**Calculated band gap and mean nearest-neighbour distance for crystals of space group I-42m that contain tellurium**

Below you will find band gap and mean nearest-neighbour distance of 13 crystals of space group I-42m that contain tellurium. The numbers come from PBE calculations run in GPAW 26.7.0. Mean atomic mass is listed for reference only. It comes from the formula, not from the calculations.

| crystal | band gap (eV) | mean nearest-neighbour distance (Å) | mean atomic mass (u) |
|---|---|---|---|
| Li3PTe4 | 0.81 | 2.605 | 70 |
| Li3AsTe4 | 0.50 | 2.675 | 76 |
| MnAl2Te4 | 0.75 | 2.672 | 88 |
| LiMn2InTe4 | 1.12 | 2.731 | 93 |
| NaMn2InTe4 | 1.08 | 2.772 | 95 |
| ZnGa2Te4 | 0.51 | 2.677 | 102 |
| K2TiHgTe4 | 1.13 | 2.906 | 105 |
| Mn2InAgTe4 | 0.94 | 2.735 | 105 |
| Rb3NbTe4 | 1.51 | 3.006 | 107 |
| Cu2HgSiTe4 | 0.00 | 2.622 | 108 |
| Ag2HgSiTe4 | 0.00 | 2.667 | 119 |
| ZnCdHg2Te4 | 0.00 | 2.754 | 136 |
| Au2HgSiTe4 | 0.00 | 2.670 | 142 |

The mean nearest-neighbour distance is largest for Rb3NbTe4, at 3.006 Å, and smallest for Li3PTe4, at 2.605 Å. Sorting by band gap mostly sorts by mean nearest-neighbour distance as well: crystals with a larger band gap generally show a larger mean nearest-neighbour distance. The trend breaks for Li3PTe4 and ZnCdHg2Te4. With 0.81 eV against 0.00 eV, the band gap of Li3PTe4 is larger, while its mean nearest-neighbour distance of 2.605 Å is smaller than the 2.754 Å of ZnCdHg2Te4.

One caveat: not all of these crystals are known to be makeable, and calculations of this kind do not settle that. Some are paper-only.